What follows are calculated mean nearest-neighbour distance and surface energy for 8 films that contain zirconium. I did the calculations in SevenNet 0.13.0 at the SevenNet-0+D3(BJ) level.

| crystal | crystal structure | film | mean nearest-neighbour distance (Å) | surface energy (J/m²) |
|---|---|---|---|---|
| ZrHfO4(010) | P2_1/m | 5.4 Å | 2.07 | 1.774 |
| MgZr2O5(001) | Cmcm | 10.4 Å | 1.99 | 1.672 |
| ZrSO(001) | P2_13 | 11.4 Å | 2.21 | 1.664 |
| ZrGeO4(010) | Cmmm | 10.1 Å | 1.95 | 1.383 |
| Sr2ZrTiO6(100) | I4/m | 8.4 Å | 2.06 | 1.309 |
| ZrO2(101) | P4_2/nmc | 14.7 Å | 2.09 | 1.295 |
| ZrTiO4(001) | P2/c | 10.2 Å | 1.94 | 1.194 |
| ZrNF(110) | half-Heusler | 7.3 Å | 2.08 | 0.817 |

There is no pattern I can make out linking mean nearest-neighbour distance to surface energy for these crystals. The spread in surface energy is set by ZrHfO4(010), at 1.774 J/m², and ZrNF(110), at 0.817 J/m².